### Crystals of space group I4/mmm: calculated mean nearest-neighbour distance, density of states near the Fermi level and formation energy

The table contains 9 crystals of space group I4/mmm. For each crystal it shows the mean nearest-neighbour distance, density of states near the Fermi level and formation energy, calculated with PBEsol in GPAW.

| crystal | mean nearest-neighbour distance (Å) | DOS within 0.2 eV of the Fermi level (states/eV per atom) | formation energy (eV/atom) |
|---|---|---|---|
| Hf2TaC3 | 2.248 | 0.22 | -0.908 |
| ZrMo2CN2 | 2.122 | 0.56 | -0.552 |
| Nb2S5 | 2.312 | 0.44 | -0.511 |
| BaPt2B2 | 2.409 | 0.28 | -0.329 |
| Ca2CdH6 | 2.062 | 0.02 | -0.296 |
| BaAl4 | 2.841 | 0.27 | -0.243 |
| CaMg2 | 3.188 | 0.55 | -0.060 |
| GaIn2 | 3.075 | 0.40 | 0.016 |
| Al2W | 2.681 | 0.80 | 0.058 |

Of all crystals in the table, Al2W has the highest formation energy and Hf2TaC3 the lowest. Crystals with a larger mean nearest-neighbour distance mostly have a higher formation energy as well. This is a tendency, not a strict rule. Compare Hf2TaC3 and Ca2CdH6. Hf2TaC3 has the larger mean nearest-neighbour distance, 2.248 Å against 2.062 Å. Its formation energy, however, is lower: -0.908 eV/atom against -0.296 eV/atom. The tendency also fails for CaMg2 and Al2W. CaMg2 has the larger mean nearest-neighbour distance of the two (3.188 Å and 2.681 Å), yet the formation energy of CaMg2, -0.060 eV/atom, is lower than the 0.058 eV/atom of Al2W.